Calculated maximum gap near the Fermi level and maximum atomic spin moment of point defects in crystals that contain oxygen

Calculated values of the maximum gap near the Fermi level and maximum atomic spin moment are presented for 13 point defects in crystals that contain oxygen. The calculations were carried out with Quantum ESPRESSO at the PBE level.

```
crystal	crystal structure	defect	max. gap near the Fermi level (eV)	max. spin moment of an atom (μB)
ZnWO4	P2/c	Nb-doped, cell of 24 atoms	2.9	0.09
RbLaO2	R-3m	Rb vacancy, cell of 27 atoms	3.7	0.09
LiCdPO4	C2	Tl-doped, +1.6% biaxial strain in the (110) plane, cell of 35 atoms	2.0	0.18
Ba2MgWO6	Fm-3m	Ba vacancy, cell of 29 atoms	2.8	0.20
Y2Si2O7	C2/m	25% Ga	4.6	0.21
Zn3Ga2O6	R3m	5.56% N	0.9	0.42
GaCuW2O8	P2	W vacancy (6-fold site), cell of 23 atoms	1.8	0.47
La2O3	P-3m1	As-doped, cell of 30 atoms	2.5	0.48
Li4SiO4	P-1	N-doped, cell of 36 atoms	3.4	0.49
AlGa3O6	R3	16.7% N	1.4	0.58
HfSnPb2O6	Amm2	16.7% N	1.3	0.61
CoNiC2O6	R-3	Cu-doped, cell of 40 atoms	0.3	2.55
MgTi2MnO6	R3	Sb-doped, cell of 40 atoms	1.0	3.90
```

The maximum atomic spin moment and the maximum gap near the Fermi level broadly move in opposite directions: where the former is larger, the latter is usually smaller. N-doped Li4SiO4 and Tl-doped LiCdPO4 run counter to this tendency. The maximum atomic spin moment of N-doped Li4SiO4 (0.49 μB) exceeds that of Tl-doped LiCdPO4 (0.18 μB), whereas the maximum gap near the Fermi level of N-doped Li4SiO4 (3.4 eV) is larger than that of Tl-doped LiCdPO4 (2.0 eV).